## Calculated density of states near the Fermi level, maximum atomic spin moment and degree of spin polarisation near the Fermi level: crystals of space group P-6m2

This table gives calculated values of the density of states near the Fermi level, maximum atomic spin moment and degree of spin polarisation near the Fermi level for 8 crystals of space group P-6m2. All values come from PBE calculations run in VASP 6.6.1.

| crystal | DOS within 0.2 eV of the Fermi level (states/eV per atom) | max. spin moment of an atom (μB) | degree of spin polarisation (%) |
|---|---|---|---|
| Co2Pd2SiGe | 0.735 | 1.193 | 37 |
| HfCrN2 | 0.478 | 2.027 | 34 |
| ScV2IN2 | 0.756 | 0.293 | 3 |
| Co2Pt2SiGe | 0.673 | 1.187 | 35 |
| Sc2Fe2N3Cl3 | 0.703 | 3.483 | 63 |
| Fe2CoPd | 1.259 | 2.714 | 74 |
| Sc2MnSiN4 | 0.219 | 3.781 | 42 |
| V6CoCu | 1.521 | 0.586 | 3 |

With 3.781 μB, the maximum atomic spin moment of Sc2MnSiN4 is the largest in this table. The maximum atomic spin moment of ScV2IN2, 0.293 μB, is the smallest. If you compare the degree of spin polarisation near the Fermi level and the maximum atomic spin moment column, you will see that a higher degree of spin polarisation near the Fermi level mostly goes with a larger maximum atomic spin moment. Fe2CoPd and Sc2MnSiN4 go against this tendency. The degree of spin polarisation near the Fermi level is 74 % for Fe2CoPd and 42 % for Sc2MnSiN4, so it is higher for Fe2CoPd, but the maximum atomic spin moment of Fe2CoPd is smaller: 2.714 μB compared with 3.781 μB.